We calculated the density, volume per atom and band gap for 10 crystals that contain oxygen with AM05 in Quantum ESPRESSO 7.5, and the results are listed below.

```
crystal           structure  density (g/cm³)  volume per atom (Å³)  band gap (eV)
InHgO                P4/mmm              9.7                  18.9           0.00
NbSnPb2O6            P4/mmm              8.8                  13.7           0.00
BaPbO3     cubic perovskite              8.3                  15.6           0.00
SrHfO3               I4/mcm              7.7                  13.6           4.16
ZnO                P4_2/mnm              5.4                  12.4           0.75
ZnCdSi2O6                R3              5.3                  10.4           2.95
TiO2               fluorite              4.9                   9.1           1.14
CaZrAl2O6            P4/mmm              4.8                   9.8           1.76
CaTiO3     cubic perovskite              4.0                  11.4           1.89
Ca3SnO                Pm-3m              3.9                  22.0           0.00
```

The volume per atom runs from 9.1 Å³ for TiO2 up to 22.0 Å³ for Ca3SnO. Crystals with a larger volume per atom mostly have a smaller band gap. SrHfO3 and TiO2 go against this. With 13.6 Å³, SrHfO3 has the larger volume per atom (for TiO2 it is 9.1 Å³), but the band gap of SrHfO3, 4.16 eV, is larger than that of TiO2, 1.14 eV.